# A table of mean nearest-neighbour distance and maximum zone-centre phonon frequency without LO shift for crystals of three elements

For 14 crystals of three elements, mean nearest-neighbour distance and maximum zone-centre phonon frequency without LO shift were computed with MACE at the MACE-MPA-0 level and are collected below.

| crystal | mean nearest-neighbour distance (Å) | max. phonon at Γ, no LO shift (cm⁻¹) |
|---|---|---|
| TaNb3Sb4 (C2) | 2.8061 | 223 |
| Ta2Nb5P7 (C2/m) | 2.4986 | 350 |
| NiCuS2 (P-6m2) | 2.1880 | 338 |
| Hf3NbO8 (P2/m) | 2.0861 | 721 |
| Ta2VN3 (P-62m) | 1.9852 | 601 |
| Nb2CoSi2 (Immm) | 2.4177 | 404 |
| Pt6PbSb (P4/mmm) | 2.8771 | 141 |
| FeNi2Rh (Pmm2) | 2.5367 | 245 |
| CoNi2Ru (Cmmm) | 2.5501 | 242 |
| GeC3O8 (C2) | 1.4089 | 1146 |
| Sn3Te2S (I4/mmm) | 2.9994 | 167 |
| Pb3SbN (Pm-3m) | 2.7528 | 66 |
| Lu3GaO6 (R3) | 2.0921 | 600 |
| ZnCoTe2 (P3m1) | 2.5526 | 199 |

Mean nearest-neighbour distances range from 1.4089 Å for GeC3O8 to 2.9994 Å for Sn3Te2S. The data show a tendency for maximum zone-centre phonon frequency without LO shift to be lower where mean nearest-neighbour distance is larger. Compared with Pb3SbN, Sn3Te2S has a larger mean nearest-neighbour distance (2.9994 Å versus 2.7528 Å) and yet a higher maximum zone-centre phonon frequency without LO shift (167 cm⁻¹ versus 66 cm⁻¹).